The table lists 8 point defects in crystals that contain copper with their density of states near the Fermi level and defect formation energy. All values were calculated with PBE in Quantum ESPRESSO 7.5.

<table>
<tr><th>crystal</th><th>crystal structure</th><th>defect</th><th>DOS within 0.4 eV of the Fermi level (states/eV per atom)</th><th>defect formation energy (eV)</th></tr>
<tr><td>CaCuO2</td><td>P4/mmm</td><td>Ca vacancy, cell of 31 atoms</td><td>0.329</td><td>6.72</td></tr>
<tr><td>Al2NiCu</td><td>P4/mmm</td><td>Al-on-Ni antisite, cell of 32 atoms</td><td>0.236</td><td>2.41</td></tr>
<tr><td>Cu2Ir</td><td>CdI2 type</td><td>N interstitial, −1.5% biaxial strain in the (0001) plane, cell of 28 atoms</td><td>0.622</td><td>2.32</td></tr>
<tr><td>Cu2SeS</td><td>P3m1</td><td>Se vacancy (site 1 of 3), cell of 35 atoms</td><td>0.427</td><td>1.58</td></tr>
<tr><td>Cu2SeO</td><td>P-4m2</td><td>Se interstitial, cell of 33 atoms</td><td>0.430</td><td>1.28</td></tr>
<tr><td>AlCuPt2</td><td>P4/mmm</td><td>Cu vacancy, cell of 31 atoms</td><td>0.273</td><td>1.18</td></tr>
<tr><td>LiCu3</td><td>I4/mmm</td><td>Cu vacancy (site 2 of 2), −0.5% biaxial strain in the (110) plane, cell of 31 atoms</td><td>0.323</td><td>0.94</td></tr>
<tr><td>AlCu</td><td>R-3m</td><td>Al-on-Cu antisite, cell of 32 atoms</td><td>0.321</td><td>-0.01</td></tr>
</table>

Of all entries, the N interstitial in Cu2Ir has the highest density of states near the Fermi level (0.622 states/eV per atom). At the other end stands the Al-on-Ni antisite in Al2NiCu, with 0.236 states/eV per atom. No clear connection between the defect formation energy and the density of states near the Fermi level can be seen here. We may divide the table into two groups. The 3 crystals that contain aluminium have a mean density of states near the Fermi level of 0.277 states/eV per atom. The others have one of 0.426 states/eV per atom.

The defects are neutral. Their energies refer to atoms exchanged with the pure elements.